# A table of lattice parameter b and lattice parameter a for crystals of space group Pmma that contain cobalt

For 6 crystals of space group Pmma that contain cobalt the table gives lattice parameter b and lattice parameter a, each value calculated at the EAM level with LAMMPS 22 Jul 2025.

```
crystal     b (Å)   a (Å)
Fe4Co2NiPd  3.621  5.1427
Fe2CoNi4Pd  3.600  5.0986
Fe2CoNi     3.595  5.0295
FeCoNi2     3.544  5.0170
Fe3Co       2.846  4.0294
CoPt        2.678  4.1900
```

Looking across the table, a larger lattice parameter a tends to come with a larger lattice parameter b. Compare CoPt with Fe3Co. The lattice parameter a is larger for CoPt (4.1900 Å against 4.0294 Å), but the lattice parameter b of CoPt is smaller (2.678 Å against 2.846 Å). If you run down the column, Fe4Co2NiPd has the largest lattice parameter a at 5.1427 Å, and Fe3Co has the smallest at 4.0294 Å.